Gallium-doped crystals: substitution energy, distance to the site's neighbours and change in volume per atom

The following table gathers 8 gallium-doped crystals, together with their substitution energy, distance to the site's neighbours and change in volume per atom as calculated at the PBE level in GPAW 26.7.0.

| crystal | crystal structure | defect | substitution energy (eV) | mean distance to neighbours (Å) | change in volume (%) |
|---|---|---|---|---|---|
| Si2Ge5Sn | P3m1 | Ga-doped, cell of 32 atoms | -0.2 | 2.4505 | -1.6 |
| V3Al | Pm-3n | Ga-doped, cell of 32 atoms | -0.1 | 2.6965 | -0.1 |
| MoGe2 | I4/mmm | Ga-doped, cell of 27 atoms | -0.1 | 2.7477 | 0.0 |
| Si5Ge2C | R3m | Ga-doped, cell of 32 atoms | 0.4 | 2.3835 | -0.1 |
| Co3IrSi4 | R3 | Ga-doped, cell of 32 atoms | 0.5 | 2.6560 | 0.8 |
| Co3RhSi4 | R3 | Ga-doped, cell of 32 atoms | 0.5 | 2.6477 | 0.8 |
| Si11Ge | C2 | Ga-doped, cell of 36 atoms | 0.7 | 2.4269 | 0.6 |
| Zn6TeS5 | Cm | Ga-doped, cell of 24 atoms | 1.2 | 2.5355 | 2.1 |

On the whole, the change in volume per atom rises along with the substitution energy: where the substitution energy is higher, the change in volume per atom is usually larger too. Contrary to this tendency, Ga-doped Si5Ge2C has a higher substitution energy than Ga-doped MoGe2 (0.4 eV against -0.1 eV), while its change in volume per atom is smaller (-0.1 % against 0.0 %). Of all the crystals here, Ga-doped Zn6TeS5 has the highest substitution energy (1.2 eV), while Ga-doped Si2Ge5Sn has the lowest (-0.2 eV).

We treat every defect as neutral and compute its energy for atoms exchanged with the pure elements.